### Tabulated maximum atomic spin moment and maximum gap near the Fermi level for point defects in crystals that contain oxygen

The following table gives the calculated maximum atomic spin moment and maximum gap near the Fermi level of 13 point defects in crystals that contain oxygen. The calculations were carried out with PBEsol in VASP.

| crystal | crystal structure | defect | max. spin moment of an atom (μB) | max. gap near the Fermi level (eV) |
|---|---|---|---|---|
| Zr3SiO8 | P-43m | Ga-doped, cell of 48 atoms | 0.04 | 4.0 |
| ScAlGa2O6 | R3 | Cd-doped, cell of 40 atoms | 0.10 | 3.5 |
| Li7TaO6 | R3 | Zn-doped, cell of 28 atoms | 0.20 | 3.2 |
| ZrO2 | Ccce | Zr vacancy, +2% biaxial strain in the (110) plane, cell of 23 atoms | 0.51 | 3.1 |
| Mg2TiO4 | Imma | Mg-on-Ti antisite, cell of 28 atoms | 0.27 | 2.4 |
| YAgO2 | P6_3/mmc | N-doped, cell of 32 atoms | 0.40 | 2.2 |
| BiBrO | – | Pb-doped, sheet, cell of 24 atoms | 0.19 | 2.0 |
| Sr2GeO4 | Ama2 | F-doped, cell of 42 atoms | 0.22 | 1.6 |
| TiO2 | I4_1/amd | 25% V, +0.75% biaxial strain in the (001) plane | 0.85 | 1.6 |
| CaIn2O4 | spinel | Ag-doped, cell of 28 atoms | 0.35 | 1.2 |
| GeO2 | P4_2/mnm | P-doped, cell of 24 atoms | 0.39 | 0.4 |
| ZnCr2O4 | spinel | Zn vacancy, cell of 27 atoms | 2.67 | 0.4 |
| AlFeBi2O6 | R3 | Fe vacancy, cell of 39 atoms | 3.11 | 0.2 |

In general, a larger maximum atomic spin moment is accompanied by a smaller maximum gap near the Fermi level, although the relation is not strict. An exception is provided by the Zr vacancy in ZrO2 and F-doped Sr2GeO4. The maximum atomic spin moment is larger for the Zr vacancy in ZrO2, at 0.51 μB compared with 0.22 μB, yet the maximum gap near the Fermi level of the Zr vacancy in ZrO2 is larger, at 3.1 eV compared with 1.6 eV. The maximum gap near the Fermi level ranges from 0.2 eV for the Fe vacancy in AlFeBi2O6 to 4.0 eV for Ga-doped Zr3SiO8.